## Calculated minimum direct gap, surface energy, ionisation energy and electron affinity for films that contain oxygen

The table lists minimum direct gap, surface energy, ionisation energy and electron affinity for 9 films that contain oxygen. All values were calculated with PBE+D3(BJ) in SIESTA.

| crystal | crystal structure | film | minimum direct gap (eV) | surface energy (J/m²) | ionisation energy (eV) | electron affinity (eV) |
|---|---|---|---|---|---|---|
| Li2SO4(100) | P2_1/c | 8.1 Å | 5.98 | 0.5 | 7.243 | 1.267 |
| La2O3(0001) | P-3m1 | 5.9 Å | 4.11 | 1.1 | 5.508 | 1.441 |
| ZnCdO2(11-20) | R3m | 8.4 Å | 0.88 | 1.1 | 5.499 | 4.620 |
| KCaCO3F(11-20) | P-6m2 | 5.1 Å | 4.41 | 0.7 | 5.464 | 1.050 |
| MgSiO3(0001) | R-3 | 9.2 Å | 5.04 | 1.5 | 5.300 | 0.436 |
| Ag2O(111) | Pn-3m | 11.1 Å | 0.40 | 0.8 | 4.974 | 4.572 |
| Li2O(110) | antifluorite | 14.7 Å | 3.83 | 1.6 | 4.867 | 1.034 |
| Ba2LaSbO6(010) | C2/m | 9.1 Å | 2.14 | 1.5 | 4.765 | 2.628 |
| RbAlO2(010) | Pna2_1 | 4.0 Å | 2.29 | 1.4 | 4.052 | 1.766 |

For Li2O(110), the surface energy is 1.6 J/m². No other crystal in the table reaches this value. At the other end, Li2SO4(100) has the lowest surface energy, 0.5 J/m². Crystals with a higher surface energy mostly have a lower ionisation energy. La2O3(0001) and KCaCO3F(11-20) are an example of an exception. Although the surface energy of La2O3(0001) is higher, at 1.1 J/m² against 0.7 J/m², its ionisation energy is higher, at 5.508 eV against 5.464 eV.